# Distance to the site's neighbours and density of states near the Fermi level for a set of rhodium-doped crystals

Collected here are the distance to the site's neighbours and density of states near the Fermi level of 9 rhodium-doped crystals, as obtained from PBEsol calculations in VASP 6.6.1.

| crystal | crystal structure | defect | mean distance to neighbours (Å) | DOS within 0.4 eV of the Fermi level (states/eV per atom) |
|---|---|---|---|---|
| Co | Fd-3m | Rh-doped, cell of 24 atoms | 2.7139 | 1.2 |
| Ru | fcc | Rh-doped, cell of 27 atoms | 2.6749 | 1.0 |
| TiAl3Cu | P3m1 | Rh-doped, cell of 30 atoms | 2.6683 | 0.6 |
| Al4CoNi3 | P4/mmm | Rh-doped, cell of 32 atoms | 2.5133 | 0.5 |
| TiN | rock salt | Rh-doped, cell of 32 atoms | 2.1378 | 0.5 |
| IrO2 | P4_2/mnm | Rh-doped, cell of 24 atoms | 1.9814 | 0.5 |
| Ba3ZnRu2O9 | P-3m1 | Rh-doped, cell of 30 atoms | 1.9812 | 0.6 |
| TiIrO4 | Cmmm | Rh-doped, cell of 24 atoms | 1.9761 | 0.4 |
| Sr2HfCrO6 | Fm-3m | Rh-doped, cell of 40 atoms | 1.9511 | 0.3 |

In most cases, a crystal with a higher density of states near the Fermi level also has a larger distance to the site's neighbours. For Rh-doped Ba3ZnRu2O9 and Rh-doped Al4CoNi3 the tendency does not hold. With 0.6 states/eV per atom, the density of states near the Fermi level of Rh-doped Ba3ZnRu2O9 is higher than the 0.5 states/eV per atom of Rh-doped Al4CoNi3, yet its distance to the site's neighbours, 1.9812 Å, is smaller than 2.5133 Å. With 1.2 states/eV per atom, Rh-doped Co shows the highest density of states near the Fermi level of the set, whereas Rh-doped Sr2HfCrO6, at 0.3 states/eV per atom, shows the lowest density of states near the Fermi level.